Distance to the site's neighbours and change in volume per atom, point defects in crystals that contain carbon

Calculated with SevenNet-0 in SevenNet: distance to the site's neighbours and change in volume per atom for 11 point defects in crystals that contain carbon.

```
crystal,crystal structure,defect,mean distance to neighbours (Å),change in volume (%)
Si3SnC4,P3m1,25% N,1.94,-0.523
CrMoC2,P6_3/mmc,12.5% Co,2.10,-0.504
SiC,R3m,5% N,1.91,-0.458
AlInCO,P3m1,"Cd-doped, cell of 36 atoms",2.32,-0.093
Nb4C3,R-3m,"B-doped, cell of 28 atoms",2.28,0.729
Al4CO4,Cmc2_1,3.12% Pb,2.30,1.240
MoSiC2,P3m1,25% Nb,2.13,1.753
HfTi2CN2,P3m1,"25% Nb, +1% biaxial strain in the (0001) plane",2.25,1.793
ZrVC2,R-3m,"Ta-doped, cell of 28 atoms",2.20,1.939
C,diamond,"P-doped, cell of 32 atoms",1.75,2.849
Ti3CN2,P-3m1,16.7% Hf,2.24,4.223
```

Distance to the site's neighbours and change in volume per atom are not clearly related here.